For 13 crystals of two elements, we calculate the minimum direct gaps with LDA, running the calculations in SIESTA, and collect the results in the table below. A prior relaxation with r2SCAN fixes the crystal structures used here. We take the mean atomic mass straight from each formula rather than from the calculations.

```
crystal,mean atomic mass (u),minimum direct gap (eV)
HfO2 (Pbca),70.2,4.10
ZrO2 (Pbca),41.1,3.63
Ta2O5 (Cm),63.1,2.99
TiO2 (Pbca),26.6,2.18
GaN (zinc blende),41.9,1.89
GeO2 (Pbca),34.9,1.83
Ta3N5 (Cmcm),76.6,1.35
In2O3 (R-3c),55.5,1.14
SiC (C2/m),20.0,1.13
Au2O3 (Fdd2),88.4,1.04
In2O3 (P-3m1),55.5,0.66
Zr3N4 (I-43d),47.1,0.56
Si5Sn (Imm2),43.2,0.52
```

No crystal here has a minimum direct gap above that of HfO2, 4.10 eV, and none falls below that of Si5Sn, 0.52 eV. The minimum direct gaps scatter without a clear trend when we order the crystals by mean atomic mass. ZrO2 and GaN have nearly the same mean atomic mass, 41.1 u and 41.9 u, but clearly different minimum direct gaps, 3.63 eV and 1.89 eV.